This table gives the net spin moment per atom, lattice parameter a and density of 7 crystals of space group Pmm2 that contain selenium. The values come from LDA calculations run in CP2K. No calculation was needed for the mean atomic mass. The formula determines it. Volumes calculated with LDA tend to be slightly smaller than measured ones. The densities come out slightly too high as a result.

| crystal | mean atomic mass (u) | net moment per atom (μB) | a (Å) | density (g/cm³) |
|---|---|---|---|---|
| NaTiSeS | 45.5 | 0.2 | 3.88 | 3.0 |
| MgMnSeS | 47.6 | 1.2 | 4.03 | 3.4 |
| MgMnTeSe | 71.5 | 0.0 | 4.25 | 4.3 |
| VCuSeS | 56.4 | 0.5 | 3.80 | 4.9 |
| Cr2SeI2O | 75.5 | 1.0 | 3.46 | 5.6 |
| FeCuTeSe | 81.5 | 0.8 | 3.75 | 6.6 |
| MnFeTeSe | 79.3 | 0.9 | 3.52 | 6.9 |

Among these crystals, the lattice parameter a is largest for MgMnTeSe (4.25 Å). It is smallest for Cr2SeI2O (3.46 Å). A higher density tends to go with a smaller lattice parameter a. The rule does not hold for every pair. MgMnTeSe and NaTiSeS form an exception. The density of MgMnTeSe is 4.3 g/cm³, against 3.0 g/cm³ for NaTiSeS. The lattice parameter a of MgMnTeSe is 4.25 Å, which is larger than the 3.88 Å of NaTiSeS.